The lattice parameter c, mean nearest-neighbour distance and lattice parameter b of crystals of space group Imm2 that contain tellurium

For 6 crystals of space group Imm2 that contain tellurium we compute the lattice parameter c, mean nearest-neighbour distance and lattice parameter b with PBE, using ABINIT 10.8.3, and collect the results in the table below. The formula of each crystal fixes its mean atomic mass, so this column is not a computed result.

```
crystal	c (Å)	mean nearest-neighbour distance (Å)	mean atomic mass (u)	b (Å)
CdHg2Te3	6.6312	2.8739	149	14.11
MgHg2Te3	6.5803	2.8415	135	14.01
ZnHg2Te3	6.5089	2.7494	142	13.77
In2Te3	6.3823	2.8098	122	13.39
BeHg2Te3	6.3976	2.6011	132	13.31
In2TeS2	5.7837	2.5950	84	13.20
```

The lattice parameter b and the lattice parameter c largely move together: where the lattice parameter b is larger, the lattice parameter c is usually larger too. In2Te3 and BeHg2Te3 depart from the trend. With a lattice parameter b of 13.39 Å, In2Te3 exceeds BeHg2Te3 (13.31 Å), yet the lattice parameter c of In2Te3, 6.3823 Å, is smaller than that of BeHg2Te3, 6.3976 Å. Among these crystals, CdHg2Te3 has the largest lattice parameter c, 6.6312 Å, and In2TeS2 the smallest, 5.7837 Å.